Mean nearest-neighbour distance, band gap and lattice parameter c in crystals of space group P-31m that contain arsenic

This table covers 7 crystals of space group P-31m that contain arsenic. Its columns give the mean nearest-neighbour distance, band gap and lattice parameter c. The numbers come from LDA calculations run in CP2K.

| crystal | mean nearest-neighbour distance (Å) | band gap (eV) | c (Å) |
|---|---|---|---|
| NiAs2O6 | 1.862 | 0.786 | 4.30 |
| CdAs2O6 | 1.889 | 2.124 | 4.82 |
| HgAs2O6 | 1.898 | 0.734 | 4.93 |
| CaAs2O6 | 1.895 | 3.562 | 5.01 |
| PbAs2O6 | 1.917 | 2.082 | 5.36 |
| Zr10SiSb6As | 2.792 | 0.000 | 5.77 |
| AsI3 | 2.844 | 1.748 | 6.71 |

The lattice parameter c is largest for AsI3. Its value is 6.71 Å. The lattice parameter c is smallest for NiAs2O6. Its value is 4.30 Å. A pattern appears when we sort by lattice parameter c. As the lattice parameter c becomes larger, the mean nearest-neighbour distance mostly becomes larger. Some crystals may break the pattern. Here is one exception. The lattice parameter c of CaAs2O6 is 5.01 Å, and that of HgAs2O6 is 4.93 Å. So CaAs2O6 has the larger lattice parameter c. But the mean nearest-neighbour distance of CaAs2O6 is smaller: 1.895 Å, compared with 1.898 Å for HgAs2O6. Band gaps from LDA are usually on the small side. Measurements tend to give larger values.